Volume per atom, elastic constant C11 and elastic constant C44 of crystals that contain yttrium

For 9 crystals that contain yttrium I calculated the volume per atom, elastic constant C11 and elastic constant C44 with LDA, running the calculations in SIESTA. The table lists the results.

| crystal | volume per atom (Å³) | C11 (GPa) | C44 (GPa) |
|---|---|---|---|
| YSb (rock salt) | 27.900 | 180 | 25.16 |
| YAs (rock salt) | 23.243 | 219 | 42.19 |
| YP (rock salt) | 21.492 | 237 | 47.26 |
| YNiBi (half-Heusler) | 21.183 | 203 | 51.80 |
| YGaN2 (P-4m2) | 14.233 | 229 | 22.38 |
| LiYCu4 (F-43m) | 13.928 | 170 | 42.14 |
| YIn3N4 (Pm-3m) | 12.888 | 305 | 120.54 |
| YAsO4 (I4_1/amd) | 12.789 | 272 | 60.68 |
| YSc2InN4 (P4/mmm) | 12.168 | 379 | 127.75 |

The volume per atom ranges from 12.168 Å³ for YSc2InN4 up to 27.900 Å³ for YSb. I see a tendency for crystals with a larger volume per atom to have a lower elastic constant C44, with some exceptions. Against this tendency, the elastic constant C44 of YAs (42.19 GPa) is higher than that of YGaN2 (22.38 GPa), although YAs has a larger volume per atom (23.243 Å³ against 14.233 Å³). The volume per atom rises at each step along YP 21.492 Å³, YAs 23.243 Å³, YSb 27.900 Å³, where one element moves down its group. LDA usually gives volumes slightly smaller than measured ones, and so densities that are slightly too high.